### Calculated distance to the site's neighbours and change in volume per atom for chlorine-doped crystals

What follows is a table of distance to the site's neighbours and change in volume per atom for 10 chlorine-doped crystals, computed with PET-OMat-S in UPET.

```
crystal,crystal structure,defect,mean distance to neighbours (Å),change in volume (%)
LiI,wurtzite,"Cl-doped, cell of 36 atoms",2.456,-2.392
HfTiO4,Pmn2_1,"Cl-doped, cell of 24 atoms",2.687,-0.322
PdTe2,CdI2 type,"Cl-doped, cell of 54 atoms",2.707,-0.283
Zn4SeS3,Amm2,"Cl-doped, cell of 32 atoms",2.590,-0.071
ScGa2InSe6,P-3m1,"Cl-doped, cell of 30 atoms",2.608,0.005
Zn2SeS,P3m1,"Cl-doped, +1% biaxial strain in the (0001) plane, cell of 36 atoms",2.671,0.575
CdBiS2Br,C2/m,"Cl-doped, cell of 30 atoms",2.907,1.227
Cd3Se2S,Cm,"Cl-doped, cell of 36 atoms",2.877,1.412
MgZnO2,P3m1,"Cl-doped, cell of 36 atoms",2.409,4.181
PbTiO3,P4mm,"Cl-doped, cell of 30 atoms",2.469,8.023
```

Of the crystals in the table, Cl-doped PbTiO3 has the largest change in volume per atom (8.023 %) and Cl-doped LiI the smallest change in volume per atom (−2.392 %). I could not find any clear connection between the change in volume per atom and the distance to the site's neighbours in these crystals. If you separate out the 3 crystals that contain oxygen, their mean change in volume per atom is 3.961 %, compared with 0.068 % for the rest.